# Calculated net spin moment per atom and density of states near the Fermi level of crystals of space group P-3m1

Below are 11 crystals of space group P-3m1. The net spin moment per atom and density of states near the Fermi level shown for them are PBEsol results from SIESTA. The geometries were fixed in advance. They had been relaxed with PBE.

```
crystal    net moment per atom (μB)  DOS within 0.2 eV of the Fermi level (states/eV per atom)
MnCdTe2                        1.22                                                      0.266
ZnCu2SiO4                      0.00                                                      0.381
LaTiAl2O6                      0.10                                                      0.382
Na2CoNiO4                      0.13                                                      0.405
Cs2MnPtI6                      0.33                                                      0.419
HfCdCu2O4                      0.00                                                      0.445
CdCu2SnO4                      0.00                                                      0.608
Nb2VCN2                        0.12                                                      0.636
Cs2MnCoI6                      0.20                                                      0.695
NbMnAs2                        0.78                                                      0.751
CoRu                           0.72                                                      1.069
```

The density of states near the Fermi level and the net spin moment per atom do not track each other here. Knowing one tells you little about the other.